## Computed values of gap between filled and empty levels and maximum atomic spin moment for point defects in crystals that contain copper

Listed here are 6 point defects in crystals that contain copper together with their gap between filled and empty levels and maximum atomic spin moment, each calculated with LAK in VASP 6.6.1. The structures used here are those obtained from a relaxation with PBEsol.

| crystal | crystal structure | defect | gap between filled and empty levels (eV) | max. spin moment of an atom (μB) |
|---|---|---|---|---|
| CuCrO2 | C2/m | Cr-on-Cu antisite, cell of 32 atoms | 1.10 | 3.96 |
| Cu2ZnSnS4 | I-4 | Co-doped, cell of 32 atoms | 0.00 | 2.09 |
| SrCu2O2 | I4_1/amd | 25% Co | 1.59 | 1.97 |
| ScInCu2O4 | R-3m | Cu-on-Sc antisite, cell of 32 atoms | 0.14 | 0.81 |
| YCuO2 | R-3m | Pb-doped, cell of 28 atoms | 0.00 | 0.44 |
| CuI | wurtzite | Cd-doped, cell of 36 atoms | 0.47 | 0.28 |

The table does not suggest any clear connection between the gap between filled and empty levels and the maximum atomic spin moment.